**Crystals of space group P6/mmm: density and volume per atom**

VASP calculations at the r2SCAN level gave the density and volume per atom of 11 crystals of space group P6/mmm shown in the table. The mean atomic mass depends only on the formula and is therefore not a calculated result.

```
crystal  density (g/cm³)  volume per atom (Å³)  mean atomic mass (u)
K                   0.85                  76.5                  39.1
Ca                  1.52                  43.8                  40.1
Ca2F                1.61                  34.1                  33.1
Cs                  1.76                 125.1                 132.9
CdTe                6.31                  31.6                 120.0
Tl                 11.16                  30.4                 204.4
Cu                  8.99                  11.7                  63.5
SnSe                5.77                  28.5                  98.8
Al2Ru               6.13                  14.0                  51.7
SnP2                5.01                  20.0                  60.2
AlNi2               6.89                  11.6                  48.1
```

The volume per atom ranges from 11.6 Å³ for AlNi2 to 125.1 Å³ for Cs. For most crystals in the table, a larger volume per atom corresponds to a lower density. This does not hold for CdTe and SnP2: CdTe has the larger volume per atom of the two, 31.6 Å³ compared with 20.0 Å³, while its density of 6.31 g/cm³ is higher than the 5.01 g/cm³ of SnP2. CdTe is the denser of the two even though its volume per atom is larger. The reason is that its atoms are heavier on average, 120.0 u against 60.2 u for SnP2.